The effective electron masses of crystals that contain gallium

Calculations with LDA in GPAW give the effective electron masses of the 8 crystals that contain gallium listed below. The structures used here come from an earlier relaxation with PBE. No calculation enters the mean atomic mass, which is fixed by the formula of each crystal.

```json
[
  {"crystal": "Ga2HgTe4", "structure": "I-4", "mean atomic mass (u)": 121.5, "electron mass (mₑ)": 0.07},
  {"crystal": "Ga5InP6", "structure": "Cm", "mean atomic mass (u)": 54.1, "electron mass (mₑ)": 0.12},
  {"crystal": "GaCuS2", "structure": "I-42d", "mean atomic mass (u)": 49.3, "electron mass (mₑ)": 0.09},
  {"crystal": "AlGa5N6", "structure": "Cm", "mean atomic mass (u)": 38.3, "electron mass (mₑ)": 0.19},
  {"crystal": "ScGaO3", "structure": "R3c", "mean atomic mass (u)": 32.5, "electron mass (mₑ)": 0.47},
  {"crystal": "GaAlN2", "structure": "Pmn2_1", "mean atomic mass (u)": 31.2, "electron mass (mₑ)": 0.25},
  {"crystal": "ScAlGa2O6", "structure": "R-3", "mean atomic mass (u)": 30.7, "electron mass (mₑ)": 0.35},
  {"crystal": "Li4Al3GaO8", "structure": "C2", "mean atomic mass (u)": 19.2, "electron mass (mₑ)": 0.47}
]
```

Averaged over the 3 crystals that contain oxygen, the effective electron mass is 0.43 mₑ. For the remaining crystals it is 0.14 mₑ. As a rule, though not without exceptions, a higher mean atomic mass goes with a smaller effective electron mass in this table. The tendency does not hold for ScGaO3 and ScAlGa2O6. The mean atomic mass of ScGaO3 is higher (32.5 u against 30.7 u), but its effective electron mass is larger (0.47 mₑ against 0.35 mₑ).